Calculated band gap and volume per atom of crystals that contain lanthanum

The band gap and volume per atom of 13 crystals that contain lanthanum were calculated with VASP at the PBE level and are collected in the table.

```json
[
  {"crystal": "Rb2La2Sb2O", "structure": "Imm2", "band gap (eV)": 0.000, "volume per atom (Å³)": 33.15},
  {"crystal": "La4SbAs3", "structure": "Pm-3m", "band gap (eV)": 0.000, "volume per atom (Å³)": 31.09},
  {"crystal": "La2In3Sn2Pb", "structure": "Pmmm", "band gap (eV)": 0.000, "volume per atom (Å³)": 28.18},
  {"crystal": "La4Sb2O3", "structure": "P-6m2", "band gap (eV)": 0.000, "volume per atom (Å³)": 25.26},
  {"crystal": "La2AlAgAu4", "structure": "R-3m", "band gap (eV)": 0.000, "volume per atom (Å³)": 22.70},
  {"crystal": "LaYRu4Sb4", "structure": "C2/m", "band gap (eV)": 0.000, "volume per atom (Å³)": 21.79},
  {"crystal": "LaNi2SiPb", "structure": "I4mm", "band gap (eV)": 0.000, "volume per atom (Å³)": 19.50},
  {"crystal": "LaAl2C", "structure": "P6_222", "band gap (eV)": 0.000, "volume per atom (Å³)": 17.67},
  {"crystal": "LaNi2", "structure": "cubic Laves", "band gap (eV)": 0.000, "volume per atom (Å³)": 16.71},
  {"crystal": "LaYN2", "structure": "R-3m", "band gap (eV)": 0.291, "volume per atom (Å³)": 16.65},
  {"crystal": "LaScO3", "structure": "P-3m1", "band gap (eV)": 3.018, "volume per atom (Å³)": 13.99},
  {"crystal": "LaLu2AlO6", "structure": "P3m1", "band gap (eV)": 2.935, "volume per atom (Å³)": 12.91},
  {"crystal": "LaMgScO4", "structure": "I4mm", "band gap (eV)": 2.777, "volume per atom (Å³)": 12.58}
]
```

The volume per atom ranges from 12.58 Å³ for LaMgScO4 to 33.15 Å³ for Rb2La2Sb2O. On the whole, the band gap is smaller where the volume per atom is larger. One exception is LaScO3, whose volume per atom of 13.99 Å³ is larger than the 12.58 Å³ of LaMgScO4, whilst its band gap, 3.018 eV, is larger than 2.777 eV. Splitting the table, the 4 crystals that contain antimony give a mean volume per atom of 27.82 Å³, the remainder 17.88 Å³.